### Minimum direct gap, linear thermal expansion coefficient at 300 K and elastic constant C33 for a set of crystals that contain silver

For 7 crystals that contain silver, the minimum direct gap, linear thermal expansion coefficient at 300 K and elastic constant C33 were calculated with PBEsol using VASP 6.6.1. The results are collected in the following table.

```
crystal     structure  minimum direct gap (eV)  linear thermal expansion at 300 K (×10⁻⁶/K)  C33 (GPa)
LiIn2AgTe4        I-4                      0.8                                          6.7       45.0
Ag2HgI4         P-42m                      1.0                                         17.7       21.4
InAgO2           R-3m                      1.0                                          6.9      317.0
AlAgTe2         I-42d                      1.1                                          5.5       62.7
GaAgO2       P6_3/mmc                      1.8                                          8.0      438.0
GaAgO2           R-3m                      1.8                                          8.6      438.5
ScAgO2       P6_3/mmc                      2.7                                          6.4      355.3
```

GaAgO2 (R-3m) shows the highest elastic constant C33, 438.5 GPa, whereas Ag2HgI4 shows the lowest, 21.4 GPa. On the whole, the minimum direct gap is larger where the elastic constant C33 is higher, though the tendency is not strict. GaAgO2 (R-3m) and ScAgO2 run against this tendency. GaAgO2 (R-3m) has the higher elastic constant C33 of the two (438.5 GPa against 355.3 GPa), yet its minimum direct gap is smaller (1.8 eV against 2.7 eV). Averaged over the 4 crystals that contain oxygen, the elastic constant C33 is 387.2 GPa. For the others the average is 43.0 GPa.